## Computed values of maximum atomic spin moment and maximum gap near the Fermi level for point defects in crystals that contain oxygen

Listed here are the maximum atomic spin moment and maximum gap near the Fermi level of 18 point defects in crystals that contain oxygen, each value calculated with LDA+U in SIESTA. The structures used here were relaxed beforehand with r2SCAN.

| crystal | crystal structure | defect | max. spin moment of an atom (μB) | max. gap near the Fermi level (eV) |
|---|---|---|---|---|
| PbTiO3 | P4mm | 16.7% In | 0.5 | 1.07 |
| TiZnO3 | R3c | Bi-doped, cell of 40 atoms | 0.2 | 1.78 |
| LiTaO3 | R3c | Ni-doped, cell of 40 atoms | 0.3 | 1.53 |
| HfTiO4 | Pmc2_1 | Hf interstitial, cell of 25 atoms | 0.7 | 2.62 |
| BaCu2O2 | I4_1/amd | Cs-doped, cell of 30 atoms | 0.1 | 1.75 |
| CoCO3 | R-3c | Cd-doped, cell of 40 atoms | 2.7 | 1.67 |
| HfTiPb2O6 | I4mm | 12.5% Bi | 0.4 | 2.08 |
| Ba2CoO4 | Pnma | O vacancy (5-fold site), cell of 27 atoms | 3.0 | 0.39 |
| NiP2O6 | C2/c | Ni vacancy (site 2 of 2), cell of 35 atoms | 1.9 | 2.46 |
| ZrHf3O8 | I-42m | Cu-doped, cell of 24 atoms | 0.4 | 3.48 |
| SrCu2O2 | I4_1/amd | 25% N | 0.4 | 1.41 |
| YNbO4 | P2/c | Zr-doped, cell of 24 atoms | 0.5 | 3.19 |
| LiCoO2 | R-3m | Co vacancy, cell of 27 atoms | 0.3 | 0.92 |
| Mg3ZnO4 | C2/m | Au-doped, cell of 32 atoms | 0.5 | 1.11 |
| MgO | rock salt | Ni-doped, cell of 54 atoms | 1.6 | 3.47 |
| YCuO2 | R-3m | Co-doped, cell of 28 atoms | 2.0 | 2.11 |
| MgMnO2 | C2/m | Cr-doped, cell of 32 atoms | 4.6 | 1.13 |
| LiNbO3 | R-3 | Ni-doped, cell of 40 atoms | 1.5 | 2.95 |

In these data the maximum atomic spin moment shows no clear dependence on the maximum gap near the Fermi level.